**Computed volume per atom, minimum optical phonon frequency and shear modulus of selected crystals of space group Cmmm**

The following values of the volume per atom, minimum optical phonon frequency and shear modulus refer to 11 crystals of space group Cmmm and were obtained from PET-OMat-S calculations performed with UPET.

```
crystal	volume per atom (Å³)	min. optical phonon at Γ (cm⁻¹)	shear modulus (GPa)
Zr2InNiAu	19.1	68.82	50.34
Zr2InCoNi	17.2	95.25	54.44
NbW	17.1	152.49	61.54
RuMo3Si8	15.3	51.26	110.55
VNCl	13.8	-427.28	66.81
YZr2InN4	12.9	102.74	103.06
VPbO4	12.4	93.38	72.57
Mn3Co2Ni	11.9	130.42	80.83
Zr2AlInN4	11.8	104.38	73.95
TaNb3C4	11.4	82.02	161.05
Hf3MoN4	11.3	-84.10	116.91
```

For most pairs of crystals in the table, the one with the larger volume per atom has the lower shear modulus. The tendency does not hold for RuMo3Si8 and VPbO4. With a volume per atom of 15.3 Å³, RuMo3Si8 exceeds VPbO4 (12.4 Å³) in this respect, but its shear modulus of 110.55 GPa is higher than that of VPbO4, which is 72.57 GPa.

Among the crystals listed, Zr2InNiAu has the largest volume per atom, at 19.1 Å³, and Hf3MoN4 the smallest, at 11.3 Å³. For the subset of 3 crystals that contain nickel, the average volume per atom amounts to 16.1 Å³, whereas the other crystals give an average of 13.2 Å³. The phonon frequencies are listed in the table. By convention, an imaginary frequency is given as a negative number, and any such frequency shows that the structure is unstable in this form.